**Volume per atom and shear modulus of crystals of space group Pm**

This entry holds the volume per atom and shear modulus of 11 crystals of space group Pm, as calculated with PET-OMAD-S in UPET.

```
crystal        volume per atom (Å³)  shear modulus (GPa)
Mg2ZnHgTe3Se                 30.579                 13.5
Zn2Pb2Te3S                   29.072                 16.8
GaIn3SbAs2P                  27.515                 25.2
Ga2In4AsP5                   23.977                 32.2
Al5GaAs5P                    22.437                 37.0
Li4Cd2GeSnS8                 21.607                 15.7
Si3Sn4C                      21.370                 29.5
Zr4HfTi2NbSi8                16.254                 91.8
Si4GeSn2C5                   13.244                104.3
Si3Ge2SnN8                   11.955                 75.4
Sc2Al3Ga3N8                  11.708                 76.2
```

On the whole, the volume per atom falls as the shear modulus rises: where the shear modulus is higher, the volume per atom is mostly smaller. Compare GaIn3SbAs2P and Li4Cd2GeSnS8: shear modulus 25.2 GPa and 15.7 GPa, volume per atom 27.515 Å³ and 21.607 Å³. Here the crystal with the higher shear modulus has the larger volume per atom, against the trend. A further exception is Al5GaAs5P compared with Si3Sn4C. Although Al5GaAs5P has a higher shear modulus (37.0 GPa versus 29.5 GPa), its volume per atom of 22.437 Å³ is larger than the 21.370 Å³ found for Si3Sn4C.